### Minimum direct gap and electron affinity for a set of films that contain cadmium

The table lists the minimum direct gap and electron affinity of 11 films that contain cadmium, calculated with r2SCAN in VASP 6.6.1. The geometries come from an earlier relaxation with another method, PBEsol.

```
crystal            crystal structure    film  minimum direct gap (eV)  electron affinity (eV)
Zn2CdHgS4(010)                    Cm   7.9 Å                      2.2                     4.0
MgCdTeS(11-20)                   R3m   8.6 Å                      2.3                     3.7
Cd5Te4Se(010)                    R3m   6.8 Å                      1.9                     3.6
MgCd4Te3Se2(100)               I-4m2   4.5 Å                      2.3                     3.3
Cd5SeS4(11-20)                   R3m   6.2 Å                      2.1                     3.9
Zn3CdHgS5(11-20)                 R3m   7.8 Å                      2.1                     4.1
Zn3Cd2SeS4(11-20)                R3m   4.0 Å                      2.8                     3.4
CdGeP2(110)                    I-42d   6.1 Å                      0.8                     4.9
CdHg2Te3(010)                   Imm2  13.8 Å                      0.9                     4.3
Zn3CdO4(11-20)                  P3m1   4.9 Å                      1.7                     4.4
Cd2AsCl(11-20)                  P3m1   8.9 Å                      1.0                     4.3
```

Crystals with a larger minimum direct gap mostly have a smaller electron affinity. Zn2CdHgS4(010) breaks this tendency: its minimum direct gap is larger than that of Cd5Te4Se(010) (2.2 eV against 1.9 eV), yet its electron affinity is larger (4.0 eV against 3.6 eV).